Films that contain silicon: ionisation energy and band gap

Below are the ionisation energy and band gap for 15 films that contain silicon. I computed every value with PBE0@PBE in GPAW. I used structures relaxed beforehand with r2SCAN.

| crystal | crystal structure | film | ionisation energy (eV) | band gap (eV) |
|---|---|---|---|---|
| SiGeO4(110) | C222_1 | 10.0 Å | 9.7 | 6.452 |
| HfSiO4(110) | I4_1/amd | 4.6 Å | 9.5 | 6.554 |
| ZrSiO4(110) | I4_1/amd | 7.0 Å | 9.4 | 6.955 |
| Al2SiGeO7(010) | Cm | 7.8 Å | 9.1 | 5.552 |
| SnSiO4(010) | Cmmm | 9.7 Å | 8.7 | 3.929 |
| SiO2(100) | P4_12_12 | 10.1 Å | 8.5 | 5.143 |
| Li2SiO3(110) | Cmc2_1 | 4.7 Å | 7.3 | 6.178 |
| LiSi2N3(110) | Cmc2_1 | 13.8 Å | 6.7 | 5.782 |
| Si3Sn(110) | C2/m | 3.9 Å, H-capped | 6.5 | 4.374 |
| SiC(110) | zinc blende | 6.2 Å, H-capped | 6.1 | 4.101 |
| Si5Ge(100) | Imm2 | 3.9 Å, H-capped | 5.8 | 3.574 |
| SiGe5(010) | Imm2 | 6.1 Å, H-capped | 5.3 | 2.699 |
| SiGe(110) | zinc blende | 7.8 Å, H-capped | 5.2 | 2.491 |
| Si2Ge3Sn(010) | Imm2 | 18.2 Å, H-capped | 4.8 | 1.755 |
| HfSiC2(11-20) | R3m | 9.9 Å | 4.5 | 2.192 |

I see a tendency for the ionisation energy to be higher where the band gap is larger. LiSi2N3(110) and SnSiO4(010) do not fit the trend: band gap 5.782 eV against 3.929 eV, yet ionisation energy 6.7 eV against 8.7 eV, so the ionisation energy of LiSi2N3(110) is lower. Mean ionisation energy: 8.9 eV over the 7 crystals that contain oxygen, 5.6 eV over all others. I get the lowest ionisation energy for HfSiC2(11-20) (4.5 eV) and the highest ionisation energy for SiGeO4(110) (9.7 eV).